# Computed ionisation energy, band gap and electron affinity of selected films with (001) faces

The table below lists the ionisation energy, band gap and electron affinity of 12 films with (001) faces, all calculated with LAK in VASP 6.6.1. Before these calculations, the structures were relaxed using a different method, r2SCAN.

```
crystal       crystal structure              film  ionisation energy (eV)  band gap (eV)  electron affinity (eV)
Si(001)                    Ia-3  13.3 Å, H-capped                   4.473           0.56                   3.916
Hf2N2O(001)                C2/c             9.6 Å                   2.816           0.76                   2.061
SnSe(001)             rock salt            12.0 Å                   4.186           1.11                   3.081
KSbS2(001)                 C2/c            14.6 Å                   4.872           1.67                   3.202
SnO2(001)                 Fd-3m             6.7 Å                   6.525           1.68                   4.849
Ge(001)                 diamond   8.5 Å, H-capped                   4.966           1.88                   3.087
MgGeO3(001)                Pnma             7.4 Å                   7.052           2.57                   4.486
BaO2(001)                I4/mmm            16.9 Å                   4.698           2.90                   1.799
Al4GeO8(001)               C2/m            15.1 Å                   6.905           2.94                   3.962
TiO2(001)                  Pnma            18.0 Å                   6.949           3.20                   3.751
MgHf2O5(001)               Cmcm            10.4 Å                   5.733           3.95                   1.786
BaGeO3(001)          P2_12_12_1            19.3 Å                   5.484           4.04                   1.448
```

Looking at the band gap, the two ends of the range are BaGeO3(001) at 4.04 eV and Si(001) at 0.56 eV. There is a general tendency for the band gap to be larger where the ionisation energy is higher. MgGeO3(001) and BaGeO3(001) are a case where the tendency fails, since MgGeO3(001) has the higher ionisation energy (7.052 eV compared with 5.484 eV) but a band gap that is smaller (2.57 eV compared with 4.04 eV). Another case that does not fit is SnO2(001) against BaO2(001). Although SnO2(001) has the higher ionisation energy, at 6.525 eV rather than 4.698 eV, its band gap of 1.68 eV is smaller than the 2.90 eV calculated for BaO2(001). The 8 crystals that contain oxygen have a mean band gap of 2.75 eV, whereas the others have a mean of 1.30 eV.